# Table of band gap, mean nearest-neighbour distance and energy above the bulk for sheets that contain lead

The following table reports calculated band gap, mean nearest-neighbour distance and energy above the bulk for 10 sheets that contain lead. The calculations were made with r2SCAN+rVV10, and VASP was used throughout.

| crystal | form | band gap (eV) | mean nearest-neighbour distance (Å) | energy above the bulk (J/m²) |
|---|---|---|---|---|
| MgPbO2 | single layer | 2.56 | 2.1226 | 0.263 |
| SnPbO2 | single layer | 2.98 | 2.2301 | 0.400 |
| SnPb3O4 | 2 layers | 1.71 | 2.2418 | 0.490 |
| PbO | 4 layers | 1.83 | 2.2489 | 0.306 |
| PbPTe3 | single layer | 1.34 | 2.5759 | 0.242 |
| PbSe | 3 layers | 1.32 | 2.8111 | 0.499 |
| SnPbTe2 | single layer | 1.11 | 2.9453 | 0.431 |
| PbBr2 | single layer | 3.20 | 3.0347 | 0.152 |
| PbIBr | single layer | 3.13 | 3.1041 | 0.173 |
| PbI2 | 2 layers | 2.83 | 3.2336 | 0.176 |

Crystals with a larger band gap tend, on the whole, to have a lower energy above the bulk. Compare SnPbO2 and PbPTe3: the band gap is larger for SnPbO2 (2.98 eV against 1.34 eV), whereas the energy above the bulk of SnPbO2 is higher (0.400 J/m² against 0.242 J/m²). This does not follow the tendency. The values of band gap lie between 1.11 eV, found for SnPbTe2, and 3.20 eV, found for PbBr2.